For 15 crystals that contain sodium, the table gives the mean nearest-neighbour distance, formation energy and band gap as calculated with PBE in GPAW. Mean atomic mass is fixed by the formula and is not a result of the calculations.

| crystal | structure | mean nearest-neighbour distance (Å) | formation energy (eV/atom) | mean atomic mass (u) | band gap (eV) |
|---|---|---|---|---|---|
| K3NaPb8 | P3m1 | 3.525 | −0.1818 | 150 | 0.00 |
| Na3Au3Sb2 | R-3m | 2.968 | −0.3780 | 113 | 0.00 |
| Na2PtI6 | Fm-3m | 2.984 | −0.6826 | 111 | 0.24 |
| NaIn2TlC2 | P-6m2 | 2.541 | 0.8070 | 80 | 0.00 |
| Na2AuBr2Cl | P3m1 | 2.875 | −1.0702 | 73 | 1.24 |
| NaScAg2As2 | P-62m | 2.756 | −0.5353 | 72 | 0.00 |
| NaAg | Fd-3m | 3.047 | −0.0260 | 65 | 0.00 |
| NaSrIn3P4 | P-43m | 2.679 | −0.3178 | 64 | 0.27 |
| NaBr | P6_3/mmc | 2.921 | −1.6316 | 51 | 3.99 |
| NaTi2BiO6 | P4mm | 1.958 | −2.4067 | 42 | 2.48 |
| NaNbO2 | R-3m | 2.216 | −2.0452 | 37 | 0.00 |
| Na6TeC | P-6m2 | 2.719 | 0.1773 | 35 | 0.00 |
| Na4Li2CdCl8 | I4/mmm | 2.721 | −1.6918 | 33 | 4.15 |
| KNa3O2 | Pn-3m | 2.544 | −1.0774 | 23 | 1.51 |
| NaLi3C4 | Pmm2 | 1.786 | 0.0361 | 11 | 3.33 |

Crystals with a higher mean atomic mass mostly have a larger mean nearest-neighbour distance as well. NaIn2TlC2 goes against this: its mean atomic mass is higher than that of NaBr (80 u against 51 u), yet its mean nearest-neighbour distance is smaller (2.541 Å against 2.921 Å). A further exception: with 42 u against 33 u, NaTi2BiO6 has a higher mean atomic mass than Na4Li2CdCl8, yet a smaller mean nearest-neighbour distance (1.958 Å against 2.721 Å). Of all entries, K3NaPb8 has the largest mean nearest-neighbour distance (3.525 Å) and NaLi3C4 the smallest mean nearest-neighbour distance (1.786 Å).